We calculate the mean nearest-neighbour distance, density and formation energy of 11 crystals of space group Pmmn with MACE-MPA-0, running MACE, and collect the results in this table. We derive the mean atomic mass from the chemical formula, not from the calculations.

\begin{tabular}{lrrrr}
\hline
crystal & mean nearest-neighbour distance (Å) & density (g/cm³) & formation energy (eV/atom) & mean atomic mass (u) \\
\hline
TaNi3 & 2.5392 & 11.987 & -0.36 & 89 \\
Pd3Sn & 2.8113 & 11.041 & -0.49 & 109 \\
VPd4Si & 2.5155 & 9.546 & -0.33 & 84 \\
Ni3Sn & 2.5603 & 9.463 & -0.17 & 74 \\
NbNi3 & 2.5353 & 8.960 & -0.30 & 67 \\
CrNi3 & 2.4872 & 8.513 & -0.01 & 57 \\
ZrTiC2 & 2.2328 & 5.721 & -0.80 & 41 \\
Al2GaN3 & 2.0411 & 5.217 & -0.84 & 28 \\
CoNiSi4 & 2.3148 & 4.838 & -0.45 & 38 \\
ZrTiSe4 & 2.5669 & 4.166 & -1.11 & 76 \\
RbNa2BO3 & 1.8870 & 3.162 & -2.08 & 27 \\
\hline
\end{tabular}

A higher density generally goes with a higher mean atomic mass in this table. Compare CrNi3 with ZrTiSe4: CrNi3 has a higher density (8.513 g/cm³ against 4.166 g/cm³), and still its mean atomic mass is lower (57 u against 76 u). More room per atom explains why ZrTiSe4 falls below CrNi3 in density even with heavier atoms: the volume per atom is 30.227 Å³ for ZrTiSe4 and 11.122 Å³ for CrNi3. At 11.987 g/cm³, the density of TaNi3 is the highest in the table. RbNa2BO3 sits at the other end with 3.162 g/cm³.